The table below lists the effective hole mass and band gap of 18 crystals that contain scandium, all calculated with PBEsol in VASP.

```
crystal      structure  hole mass (mₑ)  band gap (eV)
LaScAlInO6         I-4             1.1           1.89
Sc2AlInN4        I-4m2             0.7           1.34
Sc3AlGa4O12         P1             4.3           3.08
YSc2AlGaN5          Cm             0.5           0.82
YSc2Al3N6         Amm2             0.5           0.81
ScGaBN3          P-3m1             1.0           0.69
Sc2GaInO6        P-3m1             0.7           2.12
La2ScInO6           R3             1.6           4.08
La2ScAlO6           R3             1.9           3.94
Y2Sc2Al3N7          Cm             0.5           0.88
Y2Sc3InN6         P3m1             0.4           0.36
Sc2Cd3O6           R3m             0.8           0.94
ScGa4In3N8          P1             0.4           1.03
Ca2ScTaO6        Fm-3m             1.3           3.12
LaYSc2O6        P4/mmm             0.7           2.49
LiScSe2          P-6m2             0.6           0.63
Y2Sc5InN8         C222             0.4           0.39
Ba2SrSc2S6        I4mm             0.6           0.96
```

Of all the crystals in the table, La2ScInO6 has the largest band gap, at 4.08 eV, and Y2Sc3InN6 has the smallest, at 0.36 eV. Crystals with a larger band gap tend to have a larger effective hole mass as well. The tendency does not hold everywhere. Compared with ScGaBN3, ScGa4In3N8 has a larger band gap (1.03 eV against 0.69 eV) but a smaller effective hole mass (0.4 mₑ against 1.0 mₑ).